**Results for crystals that contain selenium: effective electron mass and minimum direct gap**

Below are 9 crystals that contain selenium with their effective electron mass and minimum direct gap, each calculated with LDA+SOC using GPAW. A separate method, PBEsol, supplies the relaxed crystal structures used here.

| crystal | structure | electron mass (mₑ) | minimum direct gap (eV) |
|---|---|---|---|
| Zn3TeSe2 | I-4m2 | 0.068 | 0.6 |
| ZnBeTeSe | P3m1 | 0.194 | 0.8 |
| CaZnTeSe | P3m1 | 0.113 | 1.0 |
| Na2Se | Pn-3m | 0.276 | 1.2 |
| RbAu3Se2 | P-3m1 | 0.303 | 1.3 |
| Ag2Se | Pn-3m | 0.262 | 1.3 |
| Au2Se | Pn-3m | 0.359 | 1.4 |
| Mg3TeSe2 | I-4m2 | 0.175 | 1.7 |
| Li2Se | Pn-3m | 0.349 | 2.5 |

Crystals with a larger minimum direct gap tend to have a larger effective electron mass as well, though not in every case. One exception involves Mg3TeSe2 and Na2Se. The minimum direct gap of Mg3TeSe2 (1.7 eV) exceeds that of Na2Se (1.2 eV), while its effective electron mass (0.175 mₑ) is smaller than that of Na2Se (0.276 mₑ).

Au2Se shows the largest effective electron mass in the table, at 0.359 mₑ, while Zn3TeSe2 shows the smallest effective electron mass, at 0.068 mₑ. Among the crystals that contain tellurium, 4 in number, the effective electron mass averages 0.138 mₑ. Among the rest it averages 0.310 mₑ.